Calculations with PBEsol in VASP gave the density of states near the Fermi level, degree of spin polarisation near the Fermi level and maximum atomic spin moment shown here. The set covers 12 crystals of two elements. The crystal structures were relaxed beforehand with PBE.

| crystal | structure | DOS within 0.2 eV of the Fermi level (states/eV per atom) | degree of spin polarisation (%) | max. spin moment of an atom (μB) |
|---|---|---|---|---|
| Ti3Ag | Cu3Au type | 1.80 | 8.53 | 0.139 |
| Ni3Pd | Pmmn | 2.05 | 82.36 | 0.719 |
| Cu2Ru3 | P-3m1 | 1.47 | 2.65 | 0.751 |
| FeGe | P2_13 | 0.88 | 72.90 | 1.161 |
| Co3Cu5 | P-6m2 | 1.24 | 74.82 | 1.660 |
| Co9Ag | Amm2 | 0.83 | 62.02 | 1.695 |
| CoRh | R-3m | 1.51 | 29.49 | 1.872 |
| CoPd | P3m1 | 1.06 | 69.87 | 1.993 |
| Fe3C2 | I4/mmm | 0.96 | 46.55 | 2.082 |
| Fe3Pt2 | I4/mmm | 0.85 | 38.09 | 2.814 |
| Mn2As | P4/nmm | 0.54 | 46.89 | 3.025 |
| Cr2Te3 | R-3 | 0.31 | 82.33 | 3.149 |

The density of states near the Fermi level and the degree of spin polarisation near the Fermi level show no clear relation in this table. Of all entries, Ni3Pd shows the highest degree of spin polarisation near the Fermi level, 82.36 %. At the other end is Cu2Ru3, with 2.65 %.